Computed density and mean nearest-neighbour distance for crystals of space group Cmcm

This table collects PBEsol results for the density and mean nearest-neighbour distance of 14 crystals of space group Cmcm. I performed the calculations with VASP.

```
crystal,density (g/cm³),mean nearest-neighbour distance (Å)
Ti3Sn,6.29,2.79
FeB,7.14,1.96
ZnGe2O5,5.58,1.87
CuSO4,4.03,1.56
LaY2NbO7,5.89,2.09
HfTiNbN3,9.56,2.16
WB,15.71,2.09
ZnSn2O5,6.03,2.02
ZnSi2O5,4.36,1.74
FeAsO4,4.63,1.75
TlPbI3,6.63,3.23
LaGe,6.20,3.10
YBi2,9.85,3.23
NbC,7.27,2.17
```

As a rule, though not without exceptions, the crystals with a larger mean nearest-neighbour distance are also those whose density is higher. An exception: TlPbI3 has a larger mean nearest-neighbour distance than WB (3.23 Å against 2.09 Å), yet its density of 6.63 g/cm³ is lower than the 15.71 g/cm³ of WB. I find another exception in LaGe and FeB. With 3.10 Å against 1.96 Å, LaGe has the larger mean nearest-neighbour distance, but its density is lower than that of FeB, at 6.20 g/cm³ compared with 7.14 g/cm³. At the upper end of the density values lies WB with 15.71 g/cm³. At the lower end lies CuSO4 with 4.03 g/cm³.